The table lists minimum direct gap and effective hole mass for 11 crystals of three elements, calculated with PBEsol in Quantum ESPRESSO. The mean atomic mass is not a calculated result. It follows from the formula.

\begin{tabular}{lrrrr}
\hline
crystal & structure & mean atomic mass (u) & minimum direct gap (eV) & hole mass (mₑ) \\
\hline
Al3B4N7 & R3m & 15.87 & 3.845 & 0.9 \\
MgSe2O5 & C2/c & 32.78 & 3.495 & 1.9 \\
Al3AsP2 & I-4m2 & 36.30 & 1.740 & 0.3 \\
K3Ca2Cl7 & I4/mmm & 37.13 & 4.915 & 2.1 \\
Zr3GeO8 & P-4m2 & 39.52 & 1.091 & 1.3 \\
MgSnN2 & R-3m & 42.76 & 2.097 & 0.9 \\
ScInN2 & Pmc2\_1 & 46.95 & 2.207 & 1.6 \\
HfZnN2 & R-3m & 67.97 & 2.626 & 0.6 \\
Cd3SeS2 & Cm & 80.05 & 0.776 & 0.3 \\
NaGaTe2 & I-42d & 86.98 & 1.431 & 0.4 \\
AgAu7O4 & P2/m & 129.22 & 0.724 & 0.3 \\
\hline
\end{tabular}

As a rule, the entries with larger effective hole masses also show larger minimum direct gaps. The trend breaks for Zr3GeO8 and HfZnN2. Although the effective hole mass of Zr3GeO8 is larger, at 1.3 mₑ against 0.6 mₑ, its minimum direct gap of 1.091 eV is smaller than the 2.626 eV of HfZnN2.